Crystals of space group C2/m: Debye temperature, Poisson's ratio, Young's modulus and volume per atom

This table holds calculated Debye temperature, Poisson's ratio, Young's modulus and volume per atom for 11 crystals of space group C2/m. The method is SevenNet-l3i5, and the program is SevenNet 0.13.0.

```
crystal,elastic Debye temperature (K),Poisson's ratio,Young's modulus (GPa),volume per atom (Å³)
Sc5Al2Sb7,205.0,0.357,46.4,25.32
CaCdF4,364.1,0.341,83.6,13.92
Sc5Al2As7,325.8,0.321,88.3,20.15
Sc5Al2P7,405.3,0.350,88.6,18.09
Cu2AgIr,276.4,0.357,135.2,14.24
Ni2Cu3,369.9,0.343,149.8,11.31
NbVW2,273.1,0.397,155.1,15.92
Hf3SiGe2N8,425.7,0.345,187.5,11.58
Hf4SiGeN8,406.8,0.341,190.6,12.02
FeNiMo4B4,568.5,0.325,317.0,10.41
Sc5Al2N7,844.9,0.235,331.9,10.71
```

Crystals with a higher Debye temperature mostly have a lower Poisson's ratio. Hf3SiGe2N8 and Sc5Al2As7 go against this. Hf3SiGe2N8 has the higher Debye temperature, 425.7 K to 325.8 K, while its Poisson's ratio of 0.345 is higher than the 0.321 of Sc5Al2As7.